# Volume per atom, density of states near the Fermi level and reflectance at 589 nm across crystals that contain nickel

Each row holds one of 6 crystals that contain nickel, with its volume per atom, density of states near the Fermi level and reflectance at 589 nm as calculated by r2SCAN in VASP 6.6.1.

| crystal | structure | volume per atom (Å³) | DOS within 0.2 eV of the Fermi level (states/eV per atom) | reflectance at 589 nm (%) |
|---|---|---|---|---|
| Mn2FeNiO6 | R3 | 9.573 | 0.231 | 32.58 |
| Co2NiCuO4 | P2/m | 9.642 | 0.308 | 39.13 |
| Mn4Al5Ni | P4/mmm | 13.078 | 0.466 | 48.80 |
| Mn4Ga5Ni | P4/mmm | 13.250 | 0.475 | 49.66 |
| Mn4In5Ni | P4/mmm | 17.888 | 0.584 | 55.62 |
| Ni3Pt | Cu3Au type | 11.899 | 1.249 | 69.36 |

Every crystal takes the same rank in reflectance at 589 nm as in density of states near the Fermi level. The reflectance at 589 nm rises steadily as one element moves down its group: Mn4Al5Ni 48.80 %, Mn4Ga5Ni 49.66 %, Mn4In5Ni 55.62 %. At 69.36 %, the reflectance at 589 nm of Ni3Pt is the highest in the table. Mn2FeNiO6 sits at the other end with 32.58 %.